## The net spin moment per atom and density of states at the Fermi level of crystals that contain manganese

The table below lists the net spin moment per atom and density of states at the Fermi level of 6 crystals that contain manganese, which I calculated with r2SCAN in the unnamed code. I should add that the structures themselves were relaxed earlier with PBEsol, not with the method used for these values.

\begin{tabular}{lrrr}
\hline
crystal & structure & net moment per atom (μB) & DOS at the Fermi level (states/eV per atom) \\
\hline
Sr2Mn2ZnAs3 & I4mm & 0.805 & 0.42 \\
Y2MnCoPb2 & P-4m2 & 0.851 & 0.77 \\
Sr2Mn2ZnSn3 & I4mm & 0.859 & 0.55 \\
Sr2Mn2ZnSb3 & I4mm & 0.901 & 0.26 \\
Sr2Mn2ZnBi3 & I4mm & 0.914 & 0.29 \\
Y2MnFePb2 & P-4m2 & 1.091 & 0.61 \\
\hline
\end{tabular}

The density of states at the Fermi level ranges from 0.26 states/eV per atom for Sr2Mn2ZnSb3 up to 0.77 states/eV per atom for Y2MnCoPb2. Here density of states at the Fermi level and net spin moment per atom do not follow each other in any obvious way. I find no consistent direction in the density of states at the Fermi level along Sr2Mn2ZnAs3 0.42 states/eV per atom, Sr2Mn2ZnSb3 0.26 states/eV per atom, Sr2Mn2ZnBi3 0.29 states/eV per atom, although one element simply moves down its group.